Below are the mean nearest-neighbour distance and minimum direct gap of 8 crystals of space group P3m1. The values come from RPBE calculations done in GPAW, not from measurement.

| crystal | mean nearest-neighbour distance (Å) | minimum direct gap (eV) |
|---|---|---|
| Al2InSb3 | 2.7399 | 0.400 |
| Al2InAs3 | 2.5263 | 0.626 |
| ZnCdSeS | 2.5186 | 0.687 |
| Si5Ge | 2.3915 | 1.335 |
| ScInN2 | 2.1435 | 1.363 |
| AlInP2 | 2.4499 | 1.455 |
| Al2InP3 | 2.4250 | 1.728 |
| SiC | 1.9075 | 2.872 |

Of all entries, SiC has the largest minimum direct gap (2.872 eV), while Al2InSb3 has the smallest (0.400 eV). In most cases, the crystal with the larger mean nearest-neighbour distance has the smaller minimum direct gap. Against the tendency, the minimum direct gap of AlInP2 is larger than that of Si5Ge (1.455 eV against 1.335 eV), even though AlInP2 has the larger mean nearest-neighbour distance (2.4499 Å against 2.3915 Å).